Calculated values of surface energy and mean nearest-neighbour distance for a set of films with (100) faces

Here you will find 17 films with (100) faces together with their surface energy and mean nearest-neighbour distance. Every value comes from a MACE-MPA-0 calculation run in MACE 0.3.16.

```
crystal        crystal structure    film  surface energy (J/m²)  mean nearest-neighbour distance (Å)
LaC2(100)                 I4/mmm   3.9 Å                    1.1                                1.737
Li2GeO3(100)              Cmc2_1   4.8 Å                    0.6                                1.813
Hf2N2O(100)                 C2/m   4.4 Å                    1.8                                2.063
ZrO2(100)                 P2_1/c  15.2 Å                    1.3                                2.083
HfTiC(100)                  Cmmm   7.1 Å                    2.0                                2.126
CoSbS(100)                Pmn2_1   9.1 Å                    1.0                                2.281
NiIrGe2(100)              Pmn2_1   7.3 Å                    1.4                                2.403
Co6Ir(100)                  C2/m   4.1 Å                    2.3                                2.427
ZrHfS4(100)                I-4m2  10.1 Å                    0.2                                2.435
CeNi2Ge2(100)             I4/mmm   6.1 Å                    1.3                                2.474
CoCu4(100)                  C2/m  11.0 Å                    1.6                                2.506
ZnGaCuIr(100)              I-4m2   7.6 Å                    1.3                                2.571
NbSiAs(100)               P4/nmm   6.9 Å                    1.9                                2.575
PtIr(100)                   C2/m  13.5 Å                    2.0                                2.683
SrCu2Sb2(100)             P4/nmm   9.2 Å                    0.5                                2.739
Sr4Sb2O(100)              I4/mmm   9.9 Å                    0.6                                2.840
CaLi2(100)                I4/mmm   9.5 Å                    0.4                                3.129
```

Knowing the surface energy of a crystal here tells you little about its mean nearest-neighbour distance. Of all entries, LaC2(100) has the smallest mean nearest-neighbour distance and CaLi2(100) the largest, at 1.737 Å and 3.129 Å respectively.